**Sheets that contain oxygen: minimum direct gap, energy above the bulk, electron affinity and ionisation energy**

Here we compare minimum direct gap, energy above the bulk, electron affinity and ionisation energy for 7 sheets that contain oxygen. The values come from calculations with r2SCAN+rVV10, run in the unnamed code.

```
crystal,form,minimum direct gap (eV),energy above the bulk (J/m²),electron affinity (eV),ionisation energy (eV)
V2O5,2 layers,2.44,0.506,6.88,9.149
MoO3,single layer,3.11,0.405,6.65,8.857
PdN2O6,2 layers,1.88,0.393,5.35,7.236
NbI2O,single layer,1.19,0.255,4.38,5.541
TiGeO3,single layer,2.31,0.254,4.09,6.091
PbSeO3,single layer,4.46,0.720,1.86,6.176
MgH2O2,single layer,4.05,0.565,0.74,4.798
```

PbSeO3 has the highest energy above the bulk in the table, at 0.720 J/m². TiGeO3 has the lowest energy above the bulk, at 0.254 J/m². As a rule, a higher energy above the bulk goes with a larger minimum direct gap. Some crystals may not follow it. V2O5 goes against this. Its energy above the bulk is higher than that of MoO3, 0.506 J/m² against 0.405 J/m². Yet its minimum direct gap is smaller: 2.44 eV against 3.11 eV.